Computed density, volume per atom, band gap and formation energy for crystals of space group P3m1 that contain selenium

The values in the table below are the density, volume per atom, band gap and formation energy of 10 crystals of space group P3m1 that contain selenium, calculated with r2SCAN+rVV10 using VASP.

| crystal | density (g/cm³) | volume per atom (Å³) | band gap (eV) | formation energy (eV/atom) |
|---|---|---|---|---|
| Pt2MoTe3Se3 | 8.6 | 23.71 | 0.0 | -0.32 |
| TaW2Se4S2 | 8.4 | 20.32 | 0.0 | -0.62 |
| WMoTe3Se | 8.4 | 24.45 | 0.8 | -0.30 |
| Mo2Te3Se | 7.4 | 24.42 | 0.7 | -0.39 |
| Hf2TaSe4S2 | 7.3 | 23.20 | 0.0 | -1.41 |
| Mo4Te3Se3S2 | 6.8 | 21.73 | 0.0 | -0.61 |
| In2TeSe | 5.6 | 32.60 | 0.5 | -0.53 |
| Ga2TeSe | 5.2 | 27.37 | 0.8 | -0.51 |
| Sn3SeS5 | 4.7 | 23.54 | 1.1 | -0.57 |
| Al2TeSe | 3.9 | 28.06 | 1.3 | -0.59 |

The density and the band gap broadly run against each other here, so that a higher density usually comes with a smaller band gap. Not every pair fits, though. WMoTe3Se has a density of 8.4 g/cm³ and Mo4Te3Se3S2 one of 6.8 g/cm³, so WMoTe3Se is the one with the higher density, and still its band gap of 0.8 eV is larger than the 0.0 eV of Mo4Te3Se3S2. With each step down the group for the one element that changes, the band gap decreases, as the series Al2TeSe 1.3 eV, Ga2TeSe 0.8 eV, In2TeSe 0.5 eV shows.